For 14 point defects in crystals that contain titanium, defect formation energy and density of states near the Fermi level were calculated with LDA in VASP 6.6.1 and are given in the table.

| crystal | crystal structure | defect | defect formation energy (eV) | DOS within 0.4 eV of the Fermi level (states/eV per atom) |
|---|---|---|---|---|
| Hf2TiAlC4 | Pmmm | Hf-on-Ti antisite, cell of 32 atoms | -0.3 | 0.29 |
| Ti2CN | R-3m | C vacancy, cell of 27 atoms | 0.8 | 0.31 |
| TiNbAlC | P-3m1 | Nb-on-Ti antisite, cell of 32 atoms | 0.2 | 0.34 |
| TiAlWC | P-3m1 | C interstitial, cell of 33 atoms | 1.2 | 0.38 |
| Ti3NbAl2C2 | P3m1 | Al-on-C antisite (next to 3 Nb and 3 Ti), cell of 32 atoms | 6.2 | 0.41 |
| HfTiSi2 | Pmc2_1 | Hf vacancy (site 1 of 2), cell of 31 atoms | 3.9 | 0.42 |
| Ti4AlInC2 | P-6m2 | In vacancy, cell of 31 atoms | 2.5 | 0.49 |
| TiIrO4 | Cmmm | Ir vacancy, cell of 23 atoms | 3.9 | 0.50 |
| TiAg | P4/nmm | Ag vacancy, cell of 31 atoms | 1.4 | 0.57 |
| Ti4TaNb2Al9 | Pmmm | Ta-on-Nb antisite (site 1 of 2), cell of 32 atoms | 0.1 | 0.62 |
| YTi2Ga4 | I4/mmm | H interstitial, cell of 29 atoms | -0.6 | 0.71 |
| LaTi3Si4 | Pm | Si vacancy (site 3 of 4), cell of 31 atoms | 3.2 | 0.73 |
| SrMg4Ti | P-6m2 | Mg-on-Ti antisite, cell of 36 atoms | -0.9 | 0.94 |
| Ti2InAg | P4mm | Ag vacancy, cell of 31 atoms | 1.1 | 0.99 |

The density of states near the Fermi level ranged from 0.29 states/eV per atom for the Hf-on-Ti antisite in Hf2TiAlC4 to 0.99 states/eV per atom for the Ag vacancy in Ti2InAg. The defect formation energy and the density of states near the Fermi level did not follow each other in any clear way here.